I computed maximum atomic spin moment and volume per atom for 13 crystals of four elements with PBE+U, using VASP. The results are in the table. The mean atomic mass is not computed. I derived it from the formula.

| crystal | max. spin moment of an atom (μB) | volume per atom (Å³) | mean atomic mass (u) |
|---|---|---|---|
| NaLi3V2F12 (P1) | 1.0 | 12.1 | 20.76 |
| Li3VNi2O6 (C2/m) | 1.7 | 9.1 | 23.76 |
| NaNbCr2O6 (R3) | 3.0 | 11.3 | 31.59 |
| V2Zn2CrO8 (Cmce) | 3.1 | 11.6 | 31.74 |
| Li2FeAs2O7 (P-1) | 3.8 | 13.2 | 27.63 |
| Sr2Mg2FeF10 (C2/m) | 3.8 | 13.1 | 31.31 |
| LiFe2Co3O8 (R3m) | 4.2 | 9.8 | 30.24 |
| La3TiMn5O14 (P321) | 4.3 | 13.8 | 41.88 |
| Li4Fe3SbO8 (C2/m) | 4.3 | 10.0 | 27.82 |
| CsMnCuF5 (Imma) | 4.6 | 17.4 | 43.30 |
| K3Mn2BiO6 (Fddd) | 4.6 | 15.0 | 44.35 |
| GdCdBrO2 (P2_1/m) | 6.8 | 22.6 | 76.31 |
| Gd3Ir6Si2Ge (P6_3/mmc) | 6.9 | 17.5 | 146.16 |

The volume per atom is largest for GdCdBrO2, with 22.6 Å³, and smallest for Li3VNi2O6, with 9.1 Å³. Crystals with a higher mean atomic mass mostly have a larger volume per atom too. Compare NaNbCr2O6 and Li2FeAs2O7. The mean atomic mass of NaNbCr2O6 is higher (31.59 u against 27.63 u), but its volume per atom, 11.3 Å³, is smaller than that of Li2FeAs2O7, 13.2 Å³. I split the table: 5 crystals contain lithium, with a mean volume per atom of 10.8 Å³. The rest have a mean of 15.3 Å³.